### Volume per atom, density, minimum optical phonon frequency and maximum zone-centre phonon frequency without LO shift of crystals of three elements from calculation

We calculate the volume per atom, density, minimum optical phonon frequency and maximum zone-centre phonon frequency without LO shift of 9 crystals of three elements with CHGNet 0.3.0+D3(BJ), using the chgnet package, and collect the results in the table below.

| crystal | volume per atom (Å³) | density (g/cm³) | min. optical phonon at Γ (cm⁻¹) | max. phonon at Γ, no LO shift (cm⁻¹) |
|---|---|---|---|---|
| CoAgO2 (R-3m) | 11.05 | 7.5 | 57 | 530.3 |
| Cd2SnO4 (Pbam) | 12.96 | 7.5 | 60 | 545.1 |
| SrMg2N2 (P-3m1) | 14.06 | 3.9 | 126 | 465.4 |
| CdSnO2 (P4mm) | 15.82 | 6.9 | 86 | 342.5 |
| WSeS (P-3m1) | 18.72 | 8.7 | 19 | 382.3 |
| AlInP2 (R3m) | 22.29 | 3.8 | 62 | 302.7 |
| KYS2 (R-3m) | 25.24 | 3.2 | 87 | 242.3 |
| CdHgS2 (P-4m2) | 25.62 | 6.1 | 33 | 319.1 |
| Cd2TeSe (P-4m2) | 31.60 | 5.7 | 18 | 130.9 |

As the volume per atom rises, the maximum zone-centre phonon frequency without LO shift tends to fall. Cd2SnO4 and CoAgO2 go against the tendency. The volume per atom of Cd2SnO4 is larger (12.96 Å³, compared with 11.05 Å³), and still its maximum zone-centre phonon frequency without LO shift is higher: 545.1 cm⁻¹ compared with 530.3 cm⁻¹. If you average the maximum zone-centre phonon frequency without LO shift over the 3 crystals that contain oxygen, you get 472.6 cm⁻¹. For the remaining crystals you get 307.1 cm⁻¹. Cd2SnO4 has the highest maximum zone-centre phonon frequency without LO shift in the table, 545.1 cm⁻¹, and Cd2TeSe has the lowest, 130.9 cm⁻¹.